How crystals that contain silicon differ in formation energy, longitudinal speed of sound and transverse speed of sound

The table below lists the formation energy, longitudinal speed of sound and transverse speed of sound of 19 crystals that contain silicon, all calculated with MACE-MPA-0 in MACE 0.3.16.

\begin{tabular}{lrrrr}
\hline
crystal & structure & formation energy (eV/atom) & longitudinal speed of sound (km/s) & transverse speed of sound (km/s) \\
\hline
NbVSiC & R3m & -0.47 & 6.7 & 3.352 \\
PtIrSi & Pm & -0.49 & 4.2 & 1.640 \\
ZrHf3Si4 & Pc & -0.86 & 5.8 & 3.418 \\
Si3GeO8 & Cmmm & -2.52 & 10.4 & 6.271 \\
WSiGe & Fdd2 & -0.07 & 6.2 & 3.340 \\
Hf3Nb2SiN6 & P-3m1 & -1.17 & 6.0 & 2.986 \\
Zn2SiGeSb4 & Pc & 0.01 & 3.8 & 1.883 \\
HfSi2 & Fddd & -0.47 & 5.7 & 3.281 \\
TiTaSi2 & P-6m2 & -0.34 & 4.7 & 2.100 \\
Co2NiRuSi8 & Cm & -0.41 & 6.6 & 2.695 \\
ScInSiSnO7 & P1 & -2.47 & 5.9 & 2.976 \\
Zr2Ni2SiGe3 & Pm & -0.50 & 5.0 & 2.493 \\
Ti2NbSi4Ge2 & C222 & -0.49 & 7.7 & 4.565 \\
Pt2SiGe & P4mm & -0.47 & 4.4 & 2.100 \\
Ba5Si3 & I4/mcm & -0.33 & 3.2 & 1.687 \\
Ti4Ni3RuSi4 & Pm & -0.84 & 6.8 & 3.680 \\
PtIr2RuSi4 & Pm & -0.69 & 5.3 & 2.796 \\
Pd3Ru3Si2Ge & P-6 & -0.41 & 5.2 & 2.517 \\
ZrTaSi2 & Pmmm & -0.35 & 5.2 & 2.597 \\
\hline
\end{tabular}

By and large, the higher the longitudinal speed of sound, the higher the transverse speed of sound. Co2NiRuSi8 and ZrHf3Si4 go against this tendency. Co2NiRuSi8 has the higher longitudinal speed of sound (6.6 km/s against 5.8 km/s), yet its transverse speed of sound is lower than that of ZrHf3Si4: 2.695 km/s compared with 3.418 km/s. Si3GeO8 tops the list for transverse speed of sound with 6.271 km/s, while PtIrSi comes last with 1.640 km/s.